Calculated basal-plane Drude plasma energy and basal-plane product of resistivity and mean free path across crystals that contain ruthenium

Calculations with PBEsol in VASP supply the basal-plane Drude plasma energy and basal-plane product of resistivity and mean free path of the 10 crystals that contain ruthenium gathered in the following table. Unlike the other columns, the mean atomic mass comes from the formula, not from the calculations.

| crystal | mean atomic mass (u) | basal-plane Drude plasma energy (eV) | basal-plane product of resistivity and mean free path (×10⁻¹⁶ Ω m²) |
|---|---|---|---|
| AlRu5 (P-6m2) | 88.72 | 6.9 | 5.651 |
| TiRu3 (I4/mmm) | 87.77 | 6.3 | 5.912 |
| NiCuRu2 (R-3m) | 81.09 | 7.4 | 4.620 |
| LaRu2Si2 (I4/mmm) | 79.44 | 3.4 | 23.344 |
| TiCuRu2 (R3m) | 78.39 | 5.8 | 5.626 |
| NiRuGe (P4/nmm) | 77.46 | 3.7 | 9.099 |
| Co2NiRu (P3m1) | 69.41 | 6.1 | 5.759 |
| AlRu (P3m1) | 64.03 | 4.5 | 10.672 |
| Al2CoRu (P4/mmm) | 53.49 | 5.3 | 9.531 |
| Al3Co2Ru (P-3m1) | 49.98 | 5.0 | 12.763 |

Broadly, the basal-plane Drude plasma energy and the basal-plane product of resistivity and mean free path move in opposite directions, with some exceptions. An exception appears with TiRu3 and TiCuRu2. Although TiRu3 has the higher basal-plane Drude plasma energy (6.3 eV against 5.8 eV), its basal-plane product of resistivity and mean free path of 5.912 ×10⁻¹⁶ Ω m² is larger than the 5.626 ×10⁻¹⁶ Ω m² of TiCuRu2. At the top of the range in basal-plane Drude plasma energy stands NiCuRu2 with 7.4 eV, while LaRu2Si2, with 3.4 eV, sits at the bottom.